Results for films with (11-20) faces, band gap, ionisation energy and electron affinity

This table covers 9 films with (11-20) faces. For each, the band gap, ionisation energy and electron affinity were computed with WC. Quantum ESPRESSO 7.5 was used. A separate method, PBE, was used earlier to relax the structures.

\begin{tabular}{lrrrrr}
\hline
crystal & crystal structure & film & band gap (eV) & ionisation energy (eV) & electron affinity (eV) \\
\hline
ZnCdO2(11-20) & P3m1 & 6.9 Å & 0.9 & 5.87 & 4.993 \\
GaInSb2(11-20) & R3m & 9.1 Å & 0.6 & 4.62 & 4.021 \\
Al2TeC(11-20) & – & 7 Å, Te at the surface & 0.8 & 4.72 & 3.943 \\
MgCd2Te3(11-20) & P3m1 & 9.3 Å & 1.7 & 5.53 & 3.867 \\
CdPbTeSe(11-20) & R3m & 8.7 Å & 1.6 & 5.14 & 3.547 \\
TiSiC2(11-20) & R3m & 9.6 Å & 0.7 & 4.25 & 3.506 \\
SrMg2N2(11-20) & P-3m1 & 7.3 Å & 0.7 & 3.40 & 2.714 \\
Sc2CS(11-20) & P3m1 & 5.7 Å & 1.1 & 3.53 & 2.470 \\
ScAlN2(11-20) & P3m1 & 10.0 Å & 2.2 & 4.29 & 2.073 \\
\hline
\end{tabular}

The electron affinity and the ionisation energy tend to rise together. A larger electron affinity is mostly found with a higher ionisation energy. One exception is GaInSb2(11-20) compared with MgCd2Te3(11-20): GaInSb2(11-20) has the larger electron affinity of the two (4.021 eV against 3.867 eV), yet its ionisation energy is lower (4.62 eV against 5.53 eV). The electron affinity ranges from 2.073 eV for ScAlN2(11-20) to 4.993 eV for ZnCdO2(11-20).